For 16 crystals of three elements we calculated the elastic constant C44, shear modulus and transverse speed of sound with GFN1-xTB in tblite 0.8.0, and the results are in the table below.

```
crystal           C44 (GPa)  shear modulus (GPa)  transverse speed of sound (km/s)
In5As3P2 (R3m)         14.8                   18                              1.82
Si9Sn2C (P3)           34.6                   44                              3.60
Al2GaAs3 (P3m1)        25.0                   28                              2.58
Al3In4P7 (R3m)         25.4                   28                              2.76
Al3AsP2 (P3m1)         29.7                   34                              3.51
Si2Ge3Sn (I-4m2)       36.0                   31                              2.67
LiW6Se8 (R-3)          33.6                   24                              1.55
Cu2HgBr4 (I-42m)        9.7                    7                              1.17
Ga3AlAs4 (P-43m)       28.8                   25                              2.29
Al4As3P (P-43m)        41.0                   30                              2.95
Ga2InAs3 (P3m1)        20.1                   23                              2.08
Al4InP5 (R3m)          29.1                   33                              3.44
B4AsP3 (R3m)          121.3                  134                              6.11
Si5PbC6 (P31m)         93.9                  117                              4.93
Al4As3P (I-42m)        41.8                   31                              2.96
Al4Ga3As7 (R3m)        25.6                   29                              2.55
```

B4AsP3 comes out with the highest shear modulus, at 134 GPa, while Cu2HgBr4 has the lowest shear modulus, at 7 GPa. On the whole, the transverse speed of sound and the shear modulus go up together: a higher transverse speed of sound tends to come with a higher shear modulus. Al3In4P7 and Al4Ga3As7 do not follow this. The transverse speed of sound of Al3In4P7 is higher (2.76 km/s versus 2.55 km/s), but its shear modulus of 28 GPa is lower than the 29 GPa of Al4Ga3As7.